### Crystals of space group R3m, calculated density and volume per atom

For 8 crystals of space group R3m, the density and volume per atom were calculated with PBE using VASP. The results are given below. Unlike the other columns, the mean atomic mass follows directly from the formula.

| crystal | density (g/cm³) | mean atomic mass (u) | volume per atom (Å³) |
|---|---|---|---|
| BaErB4 | 5.66 | 58.0 | 17.00 |
| SbSeBr3 | 2.34 | 88.1 | 62.41 |
| Na2Ru | 4.21 | 49.0 | 19.32 |
| In3BiO3 | 6.90 | 85.9 | 20.69 |
| NbWS4 | 5.48 | 67.5 | 20.46 |
| MgGe3N | 4.17 | 51.2 | 20.42 |
| CrSiS | 4.15 | 37.4 | 14.97 |
| RbLaSn3 | 4.08 | 116.1 | 47.27 |

SbSeBr3 shows the largest volume per atom, 62.41 Å³, while CrSiS shows the smallest volume per atom, 14.97 Å³. The volume per atom and the mean atomic mass generally rise together across the table.

The tendency does not hold for SbSeBr3 and RbLaSn3. Although SbSeBr3 has the larger volume per atom, 62.41 Å³ compared with 47.27 Å³, its mean atomic mass of 88.1 u is lower than the 116.1 u of RbLaSn3. In3BiO3 and MgGe3N match closely in volume per atom (20.69 Å³, 20.42 Å³) but not in mean atomic mass (85.9 u, 51.2 u).